Calculated net spin moments per atom of crystals of three elements

This table gives calculated values of net spin moments per atom for 14 crystals of three elements. The calculations were done with LDA in CP2K. Note for beginners: the structures were not relaxed with the same method. That step was done beforehand with PBEsol. The mean atomic mass in the table is not a result of the calculations. It follows directly from the chemical formula.

```
crystal	structure	mean atomic mass (u)	net moment per atom (μB)
FeCo2Si	Heusler	50.45	1.336
AlFe3Si	Pm-3m	44.52	1.012
RbCoF3	cubic perovskite	40.28	0.000
CrFeAs2	Pmc2_1	64.42	0.000
MnCoB	Pnma	41.56	0.454
Cs4V2S5	Cm	72.17	0.363
Fe2MoB4	Immm	35.84	0.203
MnMoN2	P-6m2	44.73	0.000
CaTiCl5	C2/c	37.88	0.143
Cr3Fe2O8	R3m	30.44	0.000
V6NiGe	Pm-3	54.62	0.000
CoH2O2	Cm	18.59	0.600
V2CuS4	spinel	41.95	0.386
Mn3Co3Ni2	P4mm	57.37	0.000
```

For these crystals, the mean atomic mass and the net spin moment per atom do not appear to be related in any clear way. Compare AlFe3Si with MnMoN2. Their mean atomic mass is almost identical, at 44.52 u and 44.73 u, yet the net spin moment per atom is 1.012 μB for AlFe3Si and 0.000 μB for MnMoN2.